### Calculated bulk modulus, transverse speed of sound and lattice parameter a of crystals of space group Pc that contain nitrogen

We calculated the bulk modulus, transverse speed of sound and lattice parameter a of 6 crystals of space group Pc that contain nitrogen. The method was PET-MAD-S 1.6, and the program was UPET.

```
crystal    bulk modulus (GPa)  transverse speed of sound (km/s)  a (Å)
TaNbN2                  275.4                               4.4   4.10
Nb2AsN                  140.6                               3.4   4.45
Mg2SiGeN4               166.6                               5.2   5.09
Zn2GeSnN4               161.3                               3.6   5.33
AlGaPN                  114.5                               4.1   5.83
AlGaAsN                  87.3                               3.2   5.91
```

The table shows a trend. When the transverse speed of sound is higher, the bulk modulus is mostly higher too. Compare Mg2SiGeN4 and TaNbN2: transverse speed of sound 5.2 km/s and 4.4 km/s, bulk modulus 166.6 GPa and 275.4 GPa. Here the crystal with the higher transverse speed of sound has the lower bulk modulus, against the trend.